### Crystals of the WC type: longitudinal speed of sound, formation energy and lattice parameter c

In this example we look at 7 crystals of the WC type. For each of them the table gives the longitudinal speed of sound, formation energy and lattice parameter c, all calculated with PBE using GPAW.

| crystal | longitudinal speed of sound (km/s) | formation energy (eV/atom) | c (Å) |
|---|---|---|---|
| MgAl | 6.07 | 0.040 | 4.91 |
| ZnCd | 2.85 | 0.093 | 5.24 |
| ZrHf | 4.08 | -0.002 | 5.12 |
| AgAu | 3.24 | -0.037 | 4.80 |
| InP | 4.12 | 0.152 | 3.43 |
| NbP | 7.25 | -1.039 | 3.34 |
| HfS | 5.26 | -1.512 | 3.45 |

Of all the crystals listed, NbP has the highest longitudinal speed of sound (7.25 km/s) and ZnCd the lowest (2.85 km/s). As a rule of thumb for this table, a higher longitudinal speed of sound mostly comes with a smaller lattice parameter c, even if not every pair of crystals follows it. The comparison of MgAl with InP goes against the trend. Although MgAl has the higher longitudinal speed of sound of the two, 6.07 km/s rather than 4.12 km/s, its lattice parameter c is larger: 4.91 Å against 3.43 Å. ZrHf and InP are close in longitudinal speed of sound, at 4.08 km/s and 4.12 km/s, but they differ clearly in lattice parameter c, which is 5.12 Å for ZrHf and 3.43 Å for InP.